We calculated the effective hole mass and band gap of 9 crystals of two elements with HLE17, running the calculations in VASP 6.6.1. The table gathers the results. Before these calculations, the crystal structures had been relaxed with a different method, HSE06+D3. Note the difference in origin: the mean atomic mass follows from the formula, not from the calculations.

```
crystal  structure  hole mass (mₑ)  band gap (eV)  mean atomic mass (u)
GaSe           R3m           0.449            1.5                 74.35
MoSe2          R3m           1.125            1.2                 84.63
HgF         I4/mmm           4.077            1.9                109.79
HfSe2    CdI2 type           0.315            0.9                112.14
HgCl        I4/mmm           1.552            3.0                118.02
HgBr        I4/mmm           1.469            2.5                140.25
Bi2Te3         R3m           0.270            0.7                160.15
Bi2Te3        R-3m           0.200            0.8                160.15
HgI         I4/mmm           0.941            2.0                163.75
```

A crystal with a larger effective hole mass will, more often than not, also have a larger band gap. HgF and HgBr run against this tendency. HgF has the larger effective hole mass of the two (4.077 mₑ and 1.469 mₑ), while its band gap is smaller (1.9 eV and 2.5 eV). The largest band gap belongs to HgCl (3.0 eV), the smallest to Bi2Te3 (R3m) (0.7 eV). In HgF 1.9 eV, HgCl 3.0 eV, HgBr 2.5 eV, HgI 2.0 eV, a single element moves down its group at each step, yet the band gap goes up at some steps and down at others. Group the crystals by whether they contain mercury. The 4 that do have a mean band gap of 2.4 eV, the others one of 1.0 eV.